**The maximum atomic spin moment and maximum gap near the Fermi level of point defects in crystals that contain sulfur, as calculated**

Listed below are 10 point defects in crystals that contain sulfur with their maximum atomic spin moment and maximum gap near the Fermi level. All values were calculated with r2SCAN+rVV10 in VASP 6.6.1. Structural relaxation had been carried out beforehand with r2SCAN+D3(BJ).

```
crystal,crystal structure,defect,max. spin moment of an atom (μB),max. gap near the Fermi level (eV)
Bi2S3,R-3m,4.76% Sb,0.16,0.40
BiSI,Pnma,"Bi-on-S antisite, cell of 24 atoms",0.25,0.85
Sn4SeS7,P3m1,"As-doped, cell of 36 atoms",0.29,0.35
SnSeS,P2_1/m,"P-doped, cell of 24 atoms",0.28,0.48
Ga3InS4,P3m1,"P-doped, cell of 32 atoms",0.18,1.08
GaS,R-3m,"Ge-doped, cell of 28 atoms",0.17,1.11
SbSI,Pnma,"Ge-doped, cell of 24 atoms",0.23,1.05
Sb2S3,Pnma,"Bi-doped, cell of 40 atoms",0.36,0.40
SnS2,R-3m,"Rh-doped, cell of 36 atoms",0.18,1.09
GeS2,P4_2/nmc,"In-doped, cell of 54 atoms",0.06,1.48
```

A tendency can be seen for the maximum atomic spin moment to be smaller where the maximum gap near the Fermi level is larger. Against this tendency, Ge-doped SbSI has a larger maximum gap near the Fermi level than Bi2S3 with 4.76% Sb (1.05 eV against 0.40 eV) and still a larger maximum atomic spin moment (0.23 μB against 0.16 μB). The maximum atomic spin moment ranges from 0.06 μB for In-doped GeS2 to 0.36 μB for Bi-doped Sb2S3.